### Young's modulus, Poisson's ratio and Debye temperature of crystals that contain bromine

Calculated Young's modulus, Poisson's ratio and Debye temperature of 17 crystals that contain bromine. Method MACE-MPA-0, program MACE.

```
crystal	Young's modulus (GPa)	Poisson's ratio	elastic Debye temperature (K)
CsTlI2Br (P4/mmm)	12.7	0.3671	92
CsBaBr3 (Pnma)	14.0	0.3087	111
ThPbI2Br4 (Cc)	14.2	0.2780	101
CsTlIBr2 (P4/mmm)	14.8	0.3488	102
Cs2Rb2Br2O (I4/mmm)	15.4	0.3041	125
CsPbBr3 (cubic perovskite)	21.2	0.3311	127
CsSnI2Br (P4/mmm)	21.5	0.3020	130
Cs4SnPb3Br12 (Im-3m)	21.6	0.3239	131
RbCuAgBr4 (P4/nmm)	24.1	0.2582	159
Cs5RbBr2O2 (I4/mmm)	25.8	0.2691	156
Li4IBr3 (Pm-3m)	34.1	0.2446	228
Cd2Bi2S4IBr (Cm)	34.5	0.2564	167
KScPBr (R3m)	47.5	0.2848	276
Co2BrN (P3m1)	71.2	0.2922	287
Ta4PBr (P4mm)	84.8	0.2600	208
SbBrO2 (P4/mmm)	118.5	0.2398	384
Ta4CBr (P4mm)	122.3	0.3256	242
```

Where Debye temperature is higher, Young's modulus is mostly higher as well. For KScPBr the Debye temperature is higher than for Ta4PBr (276 K, 208 K), but the Young's modulus is lower (47.5 GPa, 84.8 GPa). Ta4CBr tops the table in Young's modulus with 122.3 GPa, and CsTlI2Br comes last with 12.7 GPa. Mean Young's modulus: 18.4 GPa for the 8 crystals that contain caesium, 61.2 GPa for the rest.

The calculations leave open whether every crystal here can be made. Some are known only on paper.